This table holds calculated band gap and shortest interatomic distance for 10 crystals that contain chlorine. I ran the calculations in the unnamed plane-wave code at the PBEsol level.

| crystal | structure | band gap (eV) | shortest distance (Å) |
|---|---|---|---|
| CaCl2 | Pnnm | 5.4 | 2.72 |
| KCl | zinc blende | 4.8 | 3.01 |
| LuCl3 | R-3c | 4.6 | 2.57 |
| ZrCl4 | P2/c | 3.7 | 2.32 |
| TlCl | Cmcm | 2.2 | 2.94 |
| TlCl | rock salt | 2.1 | 3.17 |
| TlCl | CsCl type | 1.8 | 3.26 |
| Cs2MnCl6 | Fm-3m | 1.5 | 2.26 |
| InCl3 | ReO3 type | 0.0 | 2.51 |
| NaCl3 | Pm-3n | 0.0 | 2.70 |

The shortest interatomic distance of TlCl (CsCl type), 3.26 Å, is the largest in the table, and that of Cs2MnCl6, 2.26 Å, is the smallest. I see no clear relation between the band gap and the shortest interatomic distance in this table. Separating out the 3 crystals that contain thallium gives a mean shortest interatomic distance of 3.12 Å for them and 2.58 Å for the rest.